Computed formation energy, density and mean nearest-neighbour distance of some crystals of space group P-6m2

Calculations with PBEsol in VASP give the formation energy, density and mean nearest-neighbour distance of the 9 crystals of space group P-6m2 collected in the table. The mean atomic mass is not a result of the calculations. It follows directly from the chemical formula.

```
crystal    formation energy (eV/atom)  mean atomic mass (u)  density (g/cm³)  mean nearest-neighbour distance (Å)
W5Mo2N7                        -0.376                    86             14.2                               2.1638
Ta5MoN6                        -1.205                    90             14.2                               2.2060
Hf2SO                          -1.927                   101             12.0                               2.4087
NiCu9                           0.007                    63              9.3                               2.4994
GaAu2Si2B                       0.582                    88              9.3                               2.4127
Al4Ag                          -0.004                    43              4.4                               2.8075
Al7Co                          -0.062                    31              3.4                               2.6673
Na6AsN                         -0.001                    28              2.3                               2.6548
Na4CaCS                         0.045                    25              1.9                               2.6804
```

Of all the crystals listed, Al4Ag has the largest mean nearest-neighbour distance (2.8075 Å) and W5Mo2N7 the smallest (2.1638 Å). Crystals with a higher density mostly have a smaller mean nearest-neighbour distance. Compare Al4Ag with Na6AsN. The density of Al4Ag is 4.4 g/cm³, that of Na6AsN 2.3 g/cm³, and yet the mean nearest-neighbour distance of Al4Ag (2.8075 Å) is larger than that of Na6AsN (2.6548 Å).